The surface energy and density of states near the Fermi level shown for these 13 films with (001) faces are calculated values, obtained with PBEsol in Quantum ESPRESSO.

```
crystal	crystal structure	film	surface energy (J/m²)	DOS within 0.2 eV of the Fermi level (states/eV per atom)
Mn2Co(001)	Fmmm	6.0 Å	3.3	2.128
NbIrSi(001)	Pnma	14.5 Å	3.2	0.647
VW2Si6(001)	Immm	4.8 Å	3.0	0.931
MnFe2(001)	Fmmm	11.9 Å	2.9	1.233
Ta(001)	bcc	16.4 Å	2.8	1.100
Ru2Si(001)	Pnma	14.8 Å	2.7	0.835
HfNbN2(001)	Pmmn	15.8 Å	2.5	0.344
ZrNbP(001)	Pnma	8.2 Å	2.3	0.582
NiIrGe(001)	P4/nmm	12.2 Å	1.8	0.876
CoNiSi2(001)	P2_1	4.4 Å	1.6	0.536
ZrGe(001)	rock salt	5.4 Å	1.1	0.418
LaC2(001)	I4/mmm	19.6 Å	0.9	0.320
MnO(001)	rock salt	13.0 Å	0.6	0.481
```

Where the surface energy is higher, the density of states near the Fermi level is usually higher too. The rule does not hold for every pair. NbIrSi(001) has a higher surface energy than Ta(001) (3.2 J/m² against 2.8 J/m²), yet a lower density of states near the Fermi level (0.647 states/eV per atom against 1.100 states/eV per atom). The highest density of states near the Fermi level in the table belongs to Mn2Co(001), at 2.128 states/eV per atom, and the lowest density of states near the Fermi level to LaC2(001), at 0.320 states/eV per atom. Splitting the table helps: the 3 entries that contain manganese average 1.281 states/eV per atom in density of states near the Fermi level, the remaining ones 0.659 states/eV per atom.